Surface energy and mean nearest-neighbour distance of films with (10-11) faces

For 11 films with (10-11) faces we calculated the surface energy and mean nearest-neighbour distance with SevenNet-l3i5 in SevenNet 0.13.0, and the table collects those values.

| crystal | crystal structure | film | surface energy (J/m²) | mean nearest-neighbour distance (Å) |
|---|---|---|---|---|
| Sc(10-11) | hcp | 5.0 Å | 0.855 | 3.095 |
| Ti(10-11) | hcp | 6.6 Å | 1.188 | 2.783 |
| Re(10-11) | hcp | 10.5 Å | 2.462 | 2.711 |
| SrAl2Si2(10-11) | P-3m1 | 6.5 Å | 0.634 | 2.613 |
| PtTe(10-11) | R-3m | 13.5 Å | 0.718 | 2.595 |
| FeNi(10-11) | R-3m | 4.3 Å | 1.493 | 2.384 |
| MgB2(10-11) | P6/mmm | 10.6 Å | 1.575 | 1.940 |
| AlB2(10-11) | P6/mmm | 18.3 Å | 1.275 | 1.911 |
| TiO2(10-11) | P3_121 | 3.9 Å | 0.559 | 1.886 |
| ZnGeO3(10-11) | R-3 | 12.4 Å | 1.141 | 1.869 |
| AlGaO3(10-11) | R-3 | 12.1 Å | 1.602 | 1.848 |

For surface energy, the two ends are Re(10-11) at 2.462 J/m² and TiO2(10-11) at 0.559 J/m². For mean nearest-neighbour distance and surface energy, there's no clear pattern across the table.